**Minimum optical phonon frequency and basal-plane Drude plasma energy of crystals of three elements**

The table lists the minimum optical phonon frequency and basal-plane Drude plasma energy of 12 crystals of three elements, calculated with r2SCAN in the unnamed code.

| crystal | structure | min. optical phonon at Γ (cm⁻¹) | basal-plane Drude plasma energy (eV) |
|---|---|---|---|
| TaNb2Ru3 | P4/mmm | -109.9 | 5.5 |
| Cu2AgIr | P3m1 | 51.4 | 7.5 |
| InCu2Au | P4/mmm | 56.8 | 8.7 |
| CuPd2Sb | P3m1 | 66.3 | 5.3 |
| LaCu2Si2 | I4/mmm | 93.0 | 5.0 |
| GaNiCu | P3m1 | 105.2 | 5.6 |
| AlNiCu | P3m1 | 109.4 | 5.5 |
| TaCuW2 | P4mm | 116.5 | 3.5 |
| Zr2HfN3 | P-3m1 | 119.8 | 8.4 |
| Hf2CO | P-3m1 | 129.8 | 2.7 |
| Ta2VN3 | P-6 | 152.7 | 2.8 |
| ZrHfN2 | P4/mmm | 175.3 | 9.1 |

The minimum optical phonon frequency is highest for ZrHfN2 (175.3 cm⁻¹) and lowest for TaNb2Ru3 (-109.9 cm⁻¹). No clear link between minimum optical phonon frequency and basal-plane Drude plasma energy is visible here. Of the crystals, 3 contain nitrogen. Their mean minimum optical phonon frequency is 149.3 cm⁻¹, against 68.7 cm⁻¹ for the others.

The phonon table uses negative numbers to denote imaginary frequencies. An imaginary frequency means the structure is unstable in the form considered.